**Calculated change in volume per atom and maximum gap near the Fermi level of point defects in crystals that contain zinc**

Here we collect calculated change in volume per atom and maximum gap near the Fermi level for 14 point defects in crystals that contain zinc. The calculations used HSE06 and were run in the unnamed plane-wave code.

```
crystal      crystal structure                      defect  change in volume (%)  max. gap near the Fermi level (eV)
ZnAg2SnS4                I-42m  Ge-doped, cell of 32 atoms                  −1.6                                1.48
ZnCu2GeS4               Pmn2_1  Ga-doped, cell of 32 atoms                   0.0                                1.82
ZnS                     P6_3mc  Ir-doped, cell of 48 atoms                   0.2                                1.54
ZnSnO3                     R-3                    12.5% Ta                   1.1                                3.29
ZnWO4                     P2/c  Hf-doped, cell of 24 atoms                   1.2                                4.37
ZnGa2O4                 spinel  Cd-doped, cell of 56 atoms                   1.3                                4.23
Zn4BeTe2Se3               Imm2  Al-doped, cell of 30 atoms                   1.3                                1.91
ZnTe                    P6_422                    8.33% Hg                   1.6                                1.04
ZnSiP2                   I-42d                      10% Sn                   1.8                                2.03
ZnSe                  wurtzite  Ge-doped, cell of 36 atoms                   1.9                                1.44
ZnSiO3                     R-3                    7.14% Sn                   2.2                                5.56
Cu2ZnSnS4                I-42m  Ge-doped, cell of 32 atoms                   2.2                                0.68
InGaZnO4                   R3m  Sn-doped, cell of 28 atoms                   3.9                                1.83
ZnO                zinc blende                    12.5% Pb                   8.2                                1.74
```

The change in volume per atom is largest for ZnO with 12.5% Pb (8.2 %) and smallest for Ge-doped ZnAg2SnS4 (−1.6 %). Knowing the change in volume per atom of a crystal in this table tells you little about its maximum gap near the Fermi level.